We calculated the mean nearest-neighbour distance and transverse speed of sound of 9 crystals that contain zinc. The method was LDA, and the program was CP2K. The results are in the table.

\begin{tabular}{lrr}
\hline
crystal & mean nearest-neighbour distance (Å) & transverse speed of sound (km/s) \\
\hline
ZnS (zinc blende) & 2.30 & 2.9 \\
ZnIn4CdO8 (F-43m) & 2.11 & 2.7 \\
ZnO (zinc blende) & 1.95 & 2.6 \\
Zn4TeSe2S (I-42m) & 2.38 & 2.4 \\
ZnTe (zinc blende) & 2.61 & 2.1 \\
ZnGeTe2 (R-3m) & 2.85 & 2.1 \\
ZnCdSe2 (P3m1) & 2.47 & 1.9 \\
MgZn2Cd3Te6 (P31m) & 2.69 & 1.7 \\
LaZnHg2 (Heusler) & 3.09 & 0.7 \\
\hline
\end{tabular}

LaZnHg2 had the largest mean nearest-neighbour distance in the table, 3.09 Å. ZnO had the smallest, 1.95 Å. Mean nearest-neighbour distance and transverse speed of sound tended to move in opposite directions. A larger mean nearest-neighbour distance usually came with a lower transverse speed of sound. Compare ZnS with ZnO. The mean nearest-neighbour distance of ZnS was 2.30 Å, that of ZnO was 1.95 Å. The transverse speed of sound came to 2.9 km/s and 2.6 km/s. So the transverse speed of sound of ZnS was higher, against the tendency.